Transverse speed of sound, Poisson's ratio and elastic constant C44 for crystals that contain tin

For a first look at crystals that contain tin, the table shows the transverse speed of sound, Poisson's ratio and elastic constant C44 of 11 of them, as calculated with MACE-MPA-0 in MACE 0.3.16.

| crystal | structure | transverse speed of sound (km/s) | Poisson's ratio | C44 (GPa) |
|---|---|---|---|---|
| SiSn2N4 | spinel | 4.314 | 0.241 | 131.7 |
| MgSnN2 | P3m1 | 3.302 | 0.301 | 50.4 |
| GaCuSiSnO6 | R3 | 3.340 | 0.328 | 43.6 |
| InCuGeSnO6 | R3 | 2.678 | 0.334 | 29.9 |
| Ge5Sn4Pb | R3m | 1.594 | 0.343 | 11.3 |
| Cu3Pd3Sn2 | P-6m2 | 1.976 | 0.347 | 37.4 |
| AlInSn2O6 | R3 | 2.760 | 0.348 | 48.1 |
| MgSnSeC | R3m | 1.944 | 0.360 | 4.8 |
| CuPdSn2 | P-3m1 | 1.622 | 0.375 | 35.7 |
| InCuSn2 | P-6m2 | 1.294 | 0.386 | 17.4 |
| Ni6Cu2AuSn3 | P-3m1 | 1.622 | 0.416 | 28.9 |

Of all the crystals in the table, SiSn2N4 has the highest elastic constant C44, 131.7 GPa, and MgSnSeC has the lowest, 4.8 GPa. As a general tendency, the transverse speed of sound is higher where the elastic constant C44 is higher. Here is one case that does not fit: the elastic constant C44 is 17.4 GPa for InCuSn2 and 4.8 GPa for MgSnSeC, while the transverse speed of sound is 1.294 km/s for InCuSn2 and 1.944 km/s for MgSnSeC, so InCuSn2 has the lower transverse speed of sound of the two.